For 9 crystals that contain tellurium, I give the band gaps below. These are calculated values, obtained with G0W0@PBE as implemented in VASP 6.6.1. All calculations start from structures relaxed with PBE+D3(BJ). Unlike the other columns, the mean atomic mass follows from the formula alone.

```
crystal    structure  band gap (eV)  mean atomic mass (u)
BiTeCl        P6_3mc          1.748                   124
Al4Te2SeS       P3m1          1.637                    59
Hg3TeS2           C2          1.173                   132
Ga2TeSe        P-3m1          0.982                    87
WTeSe          P-6m2          0.979                   130
WTeSe         P6_3mc          0.917                   130
WTeS          P6_3mc          0.798                   114
MoTeS         P6_3mc          0.661                    85
SbAsTe2S         R3m          0.427                    97
```

There is no evident trend connecting the mean atomic mass with the band gap in these data. BiTeCl has the largest band gap here (1.748 eV), while SbAsTe2S has the smallest (0.427 eV).